Below are density of states near the Fermi level and Fermi velocity for 7 crystals of three elements. They come from calculations with LDA, carried out in VASP 6.6.1. The crystal structures had been relaxed with PBEsol before these calculations. The mean atomic mass is fixed by the formula and is not an output of the calculations.

| crystal | structure | DOS within 0.2 eV of the Fermi level (states/eV per atom) | mean atomic mass (u) | mean Fermi velocity (×10⁵ m/s) |
|---|---|---|---|---|
| MgCuSn | half-Heusler | 0.3 | 68.9 | 10.1 |
| Al2RhRu | P4/mmm | 0.4 | 64.5 | 5.5 |
| HfTaN2 | P-6m2 | 0.3 | 96.9 | 5.0 |
| Nb2GaRh | Pmmm | 0.6 | 89.6 | 4.9 |
| ZnCuSe2 | R3m | 0.5 | 71.7 | 4.6 |
| Ti2AlGa | Cmmm | 0.8 | 48.1 | 3.2 |
| CoPt2Rh | C2/m | 1.6 | 138.0 | 2.9 |

- In most pairs of crystals, the one with the higher density of states near the Fermi level has the lower Fermi velocity.
- Compare Al2RhRu and HfTaN2: density of states near the Fermi level 0.4 states/eV per atom and 0.3 states/eV per atom, Fermi velocity 5.5 ×10⁵ m/s and 5.0 ×10⁵ m/s. Here the crystal with the higher density of states near the Fermi level has the higher Fermi velocity, against the trend.
- Averaged over the 3 crystals that contain rhodium, the density of states near the Fermi level is 0.9 states/eV per atom. For the rest it is 0.5 states/eV per atom.